Computed lattice parameter b, density and mean nearest-neighbour distance for a set of crystals of space group C222

The table below lists the lattice parameter b, density and mean nearest-neighbour distance of 13 crystals of space group C222, as calculated with LDA in the unnamed plane-wave code. While the other values are calculated, the mean atomic mass is simply obtained from the chemical formula.

| crystal | b (Å) | density (g/cm³) | mean nearest-neighbour distance (Å) | mean atomic mass (u) |
|---|---|---|---|---|
| W2MoSn6 | 8.90 | 11.6 | 2.86 | 131 |
| WMo2Sn6 | 8.90 | 10.7 | 2.86 | 121 |
| AgAuSn8 | 11.64 | 8.6 | 2.84 | 125 |
| AuPdSn8 | 11.43 | 8.8 | 2.77 | 125 |
| CuAuSn8 | 11.55 | 8.6 | 2.75 | 121 |
| NiAuSn8 | 11.34 | 8.8 | 2.69 | 121 |
| CoAuSn8 | 11.23 | 8.9 | 2.66 | 121 |
| Zn5CdTe6 | 7.44 | 6.7 | 2.65 | 100 |
| TaVSi4 | 8.01 | 7.2 | 2.49 | 57 |
| Fe3ReGe8 | 8.24 | 9.2 | 2.49 | 78 |
| TiFe3Ge8 | 8.37 | 7.8 | 2.48 | 66 |
| CrFe3Ge8 | 8.19 | 8.2 | 2.47 | 67 |
| MnFe3Ge8 | 8.14 | 8.3 | 2.46 | 67 |

In general, a larger mean nearest-neighbour distance goes along with a higher mean atomic mass in these crystals, with some exceptions. Not every pair fits the tendency. The mean nearest-neighbour distance of WMo2Sn6 (2.86 Å) is larger than that of AuPdSn8 (2.77 Å), but the mean atomic mass of WMo2Sn6, 121 u, is lower than the 125 u found for AuPdSn8.